Point defects in crystals that contain niobium: calculated defect formation energy and outward shift of the neighbours

Here you find 11 point defects in crystals that contain niobium with their defect formation energy and outward shift of the neighbours, each calculated with LDA in Quantum ESPRESSO.

```
crystal	crystal structure	defect	defect formation energy (eV)	mean outward shift of neighbours (Å)
NbBO4	I4_1/amd	O vacancy, cell of 35 atoms	5.770	0.14
ScNbPb2O6	Amm2	O vacancy (next to 1 Nb), cell of 29 atoms	5.656	0.28
HfTaNb2N4	Pmm2	Hf vacancy, cell of 31 atoms	3.285	0.06
ZrNbO4	P-4m2	Nb-on-Zr antisite, cell of 24 atoms	3.265	-0.03
Nb5Ge3	I4/mcm	Ge vacancy (10-fold site), cell of 31 atoms	3.191	-0.03
NbSe2	–	Nb vacancy, sheet, cell of 35 atoms	2.676	0.01
Hf3Nb2Ga3	P6_3/mcm	Nb-on-Ga antisite, cell of 32 atoms	1.974	0.00
NbWO4	Cmmm	W vacancy, cell of 23 atoms	1.793	0.14
Ti3NbSi4	Pmmm	Si-on-Nb antisite, cell of 32 atoms	1.001	-0.02
NaLiNb2O6	R3	Na-on-Li antisite, cell of 40 atoms	0.349	0.08
Nb2W2Mo	I4/mmm	W-on-Mo antisite, cell of 25 atoms	0.161	0.01
```

If you average the outward shift of the neighbours over the 5 crystals that contain oxygen, you get 0.12 Å. For the remaining crystals you get 0.01 Å. In this table the defect formation energy does not follow the outward shift of the neighbours in any clear way.

All defects are neutral, and their energies refer to atoms exchanged with the pure elements.